The following table gives density of states near the Fermi level, mean nearest-neighbour distance and lattice parameter c for 7 crystals of space group I4/mmm. The values were obtained from PW91 calculations performed with Quantum ESPRESSO. The mean atomic mass is not a calculated result but follows directly from the chemical formula.

| crystal | mean atomic mass (u) | DOS within 0.2 eV of the Fermi level (states/eV per atom) | mean nearest-neighbour distance (Å) | c (Å) |
|---|---|---|---|---|
| TiAl3 | 32 | 0.45 | 2.719 | 8.620 |
| VSi2 | 36 | 0.42 | 2.569 | 7.814 |
| TaSi2 | 79 | 0.28 | 2.696 | 8.216 |
| VAl3 | 33 | 0.20 | 2.662 | 8.311 |
| NbAl3 | 43 | 0.14 | 2.722 | 8.640 |
| WSi2 | 80 | 0.09 | 2.614 | 7.877 |
| MoSi2 | 51 | 0.08 | 2.606 | 7.885 |

A larger lattice parameter c is, for the most part, accompanied by a larger mean nearest-neighbour distance. VAl3 and TaSi2 run against this tendency. The lattice parameter c of VAl3 is larger (8.311 Å against 8.216 Å), yet its mean nearest-neighbour distance is smaller (2.662 Å against 2.696 Å). The largest mean nearest-neighbour distance in the table belongs to NbAl3 (2.722 Å). The smallest belongs to VSi2 (2.569 Å).